Crystals of space group P4/mmm that contain calcium compared by density, density of states near the Fermi level and mean nearest-neighbour distance

Using VASP 6.6.1, the density, density of states near the Fermi level and mean nearest-neighbour distance of 9 crystals of space group P4/mmm that contain calcium were calculated with r2SCAN. The results are set out in the table below. Unlike the other columns, the mean atomic mass was not calculated but taken from the formula.

```
crystal	mean atomic mass (u)	density (g/cm³)	DOS within 0.2 eV of the Fermi level (states/eV per atom)	mean nearest-neighbour distance (Å)
Ca2ScVO6	27.20	3.783	0.085	2.048
SrCaSn2Se6	83.89	4.782	0.459	2.834
CaSnPb2	143.30	8.251	0.330	3.438
SrCaNb2O6	40.95	5.241	0.238	2.168
Ca2TiNbO6	31.69	4.322	0.194	2.098
NaCa	31.53	1.303	0.718	3.805
CaYSbS	70.70	4.318	0.021	2.999
CaPbBi2	166.31	8.998	0.522	3.463
Ca2YPC	42.41	3.153	0.113	2.606
```

Crystals with a larger mean nearest-neighbour distance mostly have a higher density of states near the Fermi level as well. The tendency has exceptions. One is CaYSbS, which has a larger mean nearest-neighbour distance than SrCaNb2O6 (2.999 Å against 2.168 Å) but a density of states near the Fermi level of 0.021 states/eV per atom, lower than the 0.238 states/eV per atom of SrCaNb2O6. The density of states near the Fermi level ranges from 0.021 states/eV per atom for CaYSbS to 0.718 states/eV per atom for NaCa.